Table of effective electron mass, band gap and effective hole mass for crystals of three elements

This table covers 10 crystals of three elements. It gives their effective electron mass, band gap and effective hole mass, calculated with LAK. The program was VASP. A relaxation with PBE preceded these calculations.

| crystal | structure | electron mass (mₑ) | band gap (eV) | hole mass (mₑ) |
|---|---|---|---|---|
| YGaO3 | R-3c | 0.5 | 4.773 | 1.3 |
| Na3BrCl2 | P-6m2 | 0.4 | 4.598 | 1.2 |
| Sr3Hf2O7 | I4/mmm | 0.5 | 4.434 | 1.4 |
| HfGeO4 | Pnc2 | 0.5 | 3.902 | 1.7 |
| SiGeO4 | Pmmm | 0.4 | 3.664 | 1.4 |
| Si5GeC6 | P31m | 0.4 | 3.229 | 0.6 |
| YGaN2 | I4_1/amd | 0.4 | 2.311 | 0.6 |
| Al4InN5 | R3m | 0.4 | 1.948 | 0.8 |
| Rb2Pd3S4 | Fddd | 1.0 | 1.600 | 4.6 |
| Al2Ga3Sb5 | I-4m2 | 0.1 | 0.853 | 0.1 |

The effective hole mass is largest for Rb2Pd3S4, 4.6 mₑ, and smallest for Al2Ga3Sb5, 0.1 mₑ. The effective electron mass and the effective hole mass tend to rise together. A larger effective electron mass usually comes with a larger effective hole mass. An exception: YGaO3 has a larger effective electron mass than SiGeO4 (0.5 mₑ against 0.4 mₑ). Its effective hole mass is smaller all the same (1.3 mₑ against 1.4 mₑ).